### Bulk modulus and Poisson's ratio of crystals that contain oxygen

The table holds the bulk modulus and Poisson's ratio of 11 crystals that contain oxygen. All values are my own calculations with WC, run in SIESTA.

```
crystal	structure	bulk modulus (GPa)	Poisson's ratio
BaTiO3	cubic perovskite	174.2	0.23
MgZnO2	Pmc2_1	137.0	0.37
Zn3CdO4	Amm2	137.8	0.41
KNa3O2	Pn-3m	42.4	0.33
HfO2	rutile	232.4	0.30
Ba2BiSbCl2O4	Amm2	47.0	0.30
ZnCdO2	Pmc2_1	135.7	0.43
GeO2	P3_121	41.6	0.29
BaSnO3	cubic perovskite	144.2	0.22
CuO	P4_2/mmc	170.5	0.45
ZnCdO2	P-4m2	126.9	0.41
```

In this set the Poisson's ratio is lowest for BaSnO3 (0.22) and highest for CuO (0.45). As far as I can tell, the Poisson's ratio and the bulk modulus vary independently in this table. For the 3 entries that contain barium, the mean Poisson's ratio comes to 0.25, compared with 0.37 for all others.